## Surface energy and mean nearest-neighbour distance of films that contain niobium

The table below lists the surface energy and mean nearest-neighbour distance of 7 films that contain niobium, calculated with PET-MAD-S 1.6+D3(BJ) in UPET.

```
crystal	crystal structure	film	surface energy (J/m²)	mean nearest-neighbour distance (Å)
NbP(110)	I4_1md	3.5 Å	2.53	2.47
MgNb2S4(001)	Pnnm	8.4 Å	1.81	2.41
NbNO(110)	I4_1md	5.6 Å	1.55	1.88
NbVO5(100)	Pmn2_1	9.3 Å	0.81	1.73
NbO2(110)	I4_1/a	10.3 Å	1.26	1.96
LaNbO4(101)	I4_1/a	9.7 Å	1.19	1.94
NbAs(110)	I4_1md	6.1 Å	2.34	2.55
```

Of all entries, NbP(110) had the highest surface energy (2.53 J/m²) and NbVO5(100) the lowest (0.81 J/m²). Crystals with a larger mean nearest-neighbour distance generally had a higher surface energy as well. NbO2(110) and NbNO(110) went against this trend. NbO2(110) had the larger mean nearest-neighbour distance of the two (1.96 Å against 1.88 Å), yet its surface energy was lower: 1.26 J/m² against 1.55 J/m². Of the entries, 4 contain oxygen. Their mean surface energy was 1.20 J/m², against 2.23 J/m² for the others.